We used Quantum ESPRESSO with PBEsol to calculate the Poisson's ratio, lattice parameter a and density of states near the Fermi level of 7 crystals of space group R32, and the table summarizes what came out.

| crystal | Poisson's ratio | a (Å) | DOS within 0.2 eV of the Fermi level (states/eV per atom) |
|---|---|---|---|
| Ta2VN3 | 0.218 | 4.97 | 0.06 |
| TaV2N3 | 0.211 | 4.85 | 0.11 |
| Al2W3Mo3 | 0.268 | 6.98 | 0.44 |
| TaW2N3 | 0.273 | 4.98 | 0.44 |
| VMo2N3 | 0.245 | 4.86 | 0.50 |
| VW2N3 | 0.252 | 4.87 | 0.51 |
| Al2Ru3Mo3 | 0.329 | 6.88 | 0.80 |

The lattice parameter a tends to follow the Poisson's ratio, being larger for most crystals whose Poisson's ratio is higher. TaW2N3 and Al2W3Mo3 run against this tendency. Although the Poisson's ratio of TaW2N3 is higher, 0.273 as against 0.268, its lattice parameter a (4.98 Å) is smaller than that of Al2W3Mo3 (6.98 Å). Taken as a group, the 4 crystals that contain vanadium average 0.231 in Poisson's ratio, against 0.290 for all other entries.